The 11 point defects in crystals that contain germanium in this table are compared by density of states near the Fermi level and distance to the site's neighbours. The calculations used PBEsol and were run in the unnamed plane-wave code.

| crystal | crystal structure | defect | DOS within 0.4 eV of the Fermi level (states/eV per atom) | mean distance to neighbours (Å) |
|---|---|---|---|---|
| Zr6Co4Si5Ge | Cm | 16.7% Sc | 0.735 | 3.05 |
| Si6GeC | R3m | Ga-doped, cell of 32 atoms | 0.123 | 2.28 |
| Hf4Co7Ge6 | Im-3m | 14.3% Ni | 0.581 | 2.49 |
| Ge3C | R3m | 8.33% P | 0.178 | 2.04 |
| Zr5Ge3 | P6_3/mcm | 10% Ta | 0.593 | 3.19 |
| Ge9Sn | R3m | In-doped, cell of 40 atoms | 0.090 | 2.57 |
| TiWSi2Ge2 | F222 | 16.7% V | 0.411 | 2.83 |
| Si3Ge2SnC2 | P3m1 | Ga-doped, cell of 32 atoms | 0.128 | 2.07 |
| CaMgSi2Ge2 | R3m | Bi-doped, cell of 24 atoms | 0.304 | 2.73 |
| Si4GeC3 | Pm | 8.33% B | 0.094 | 1.96 |
| Ge2SnPb | Pmm2 | 25% In | 0.240 | 2.76 |

- No crystal in the table exceeds the distance to the site's neighbours of Zr5Ge3 with 10% Ta, which is 3.19 Å, and none falls below that of Si4GeC3 with 8.33% B, which is 1.96 Å.
- Sorted by density of states near the Fermi level, the crystals fall roughly into the same order by distance to the site's neighbours. A higher density of states near the Fermi level usually comes with a larger distance to the site's neighbours.
- The tendency does not hold for Ge3C with 8.33% P and In-doped Ge9Sn. The density of states near the Fermi level of Ge3C with 8.33% P, 0.178 states/eV per atom, is higher than that of In-doped Ge9Sn, 0.090 states/eV per atom, but its distance to the site's neighbours, 2.04 Å, is smaller than the 2.57 Å of In-doped Ge9Sn.
- The 4 crystals that contain carbon have a mean distance to the site's neighbours of 2.09 Å. For the others the mean is 2.80 Å.